# Gap between filled and empty levels and maximum atomic spin moment for a set of point defects in crystals that contain silicon

I calculated gap between filled and empty levels and maximum atomic spin moment for 8 point defects in crystals that contain silicon with PBEsol, using VASP. The results are collected in the table below.

| crystal | crystal structure | defect | gap between filled and empty levels (eV) | max. spin moment of an atom (μB) |
|---|---|---|---|---|
| Si2N2O | Cmc2_1 | F-doped, cell of 30 atoms | 0.000 | 0.1 |
| SiGeO4 | C222_1 | Ga-doped, cell of 24 atoms | 0.000 | 0.1 |
| SnSiO4 | P2_1 | Bi-doped, cell of 24 atoms | 0.151 | 0.2 |
| Si | diamond | F-doped, cell of 32 atoms | 0.000 | 0.2 |
| Si3Ge3N8 | Pm | 6.25% Se | 0.000 | 0.2 |
| SiSnSe2S2 | C2 | 25% Cl | 0.021 | 0.2 |
| Si3N4 | P6_3/m | far pair of C dopants, cell of 28 atoms | 0.170 | 0.3 |
| Si3Bi2O9 | P6_3/m | Ti-doped, cell of 28 atoms | 0.462 | 0.8 |

On the whole, a larger maximum atomic spin moment goes with a larger gap between filled and empty levels in this table.